## Calculated density of states near the Fermi level and work function of films with (100) faces that contain copper

For 13 films with (100) faces that contain copper, density of states near the Fermi level and work function were calculated with LDA using VASP 6.6.1. The results are given below. All structures were first relaxed with PBE and then used as input.

```
crystal	crystal structure	film	DOS within 0.2 eV of the Fermi level (states/eV per atom)	work function (eV)
Al4CuRu(100)	I422	12.0 Å	0.515	4.3
CuAgSb(100)	–	8 Å, Ag at the surface	0.402	4.8
Ni2CuPt(100)	–	9 Å, Cu at the surface	1.533	5.2
TiAl4Cu(100)	P4/nmm	8.1 Å	0.532	3.9
MnCuSb(100)	–	8 Å, Mn at the surface	0.882	4.5
NiCu5(100)	C2/m	11.4 Å	0.441	4.8
BaNiCuAs2(100)	I-4m2	4.2 Å	0.601	4.7
Al5Cu5Ag3Ir2(100)	–	8 Å, Ir at the surface	0.423	4.7
Y3CuAg(100)	–	8 Å, Cu at the surface	1.389	3.5
CuAuSb(100)	–	8 Å, Au at the surface	0.323	4.8
CaCu2Si2(100)	I4/mmm	6.1 Å	0.363	4.3
Al4CuRh(100)	I422	12.1 Å	0.443	4.4
Cu2Sb(100)	–	8 Å, Cu at the surface	0.389	5.0
```

The largest work function in the table belongs to Ni2CuPt(100) (5.2 eV), the smallest to Y3CuAg(100) (3.5 eV). Density of states near the Fermi level and work function show no consistent connection in these data. The 3 crystals that contain nickel have a mean work function of 4.9 eV. For the others the mean is 4.4 eV.